**Table of mean nearest-neighbour distance and surface energy for films with (110) faces that contain carbon**

Below are the mean nearest-neighbour distance and surface energy of 13 films with (110) faces that contain carbon. All values come from PET-OMat-S calculations run in UPET.

\begin{tabular}{lrrrr}
\hline
crystal & crystal structure & film & mean nearest-neighbour distance (Å) & surface energy (J/m²) \\
\hline
ZrHf2CN2(110) & I4mm & 9.1 Å & 2.223 & 1.3 \\
Hf4NbC5(110) & I4/mmm & 4.6 Å & 2.203 & 1.7 \\
ZrTaC2(110) & P4/mmm & 4.6 Å & 2.191 & 1.5 \\
TaNbC2(110) & P4/mmm & 8.9 Å & 2.164 & 1.1 \\
TiC(110) & rock salt & 19.9 Å & 2.132 & 3.3 \\
HfTi2CN2(110) & I4/mmm & 6.6 Å & 2.110 & 1.1 \\
Ti4CN3(110) & P4/mmm & 6.4 Å & 2.080 & 1.2 \\
W6C5(110) & C2/m & 4.4 Å & 2.037 & 2.1 \\
TaC(110) & zinc blende & 5.0 Å & 2.032 & 1.9 \\
MoC(110) & zinc blende & 8.2 Å & 1.965 & 1.6 \\
NaC(110) & I4\_1/acd & 7.2 Å & 1.902 & 0.4 \\
Si3C(110) & Imm2 & 12.9 Å & 1.895 & 1.4 \\
BPC2(110) & P222\_1 & 14.3 Å & 1.669 & 1.7 \\
\hline
\end{tabular}

Here the surface energy shows no consistent relation to the mean nearest-neighbour distance. TiC(110) and HfTi2CN2(110) have nearly the same mean nearest-neighbour distance, 2.132 Å and 2.110 Å, but clearly different surface energies, 3.3 J/m² and 1.1 J/m².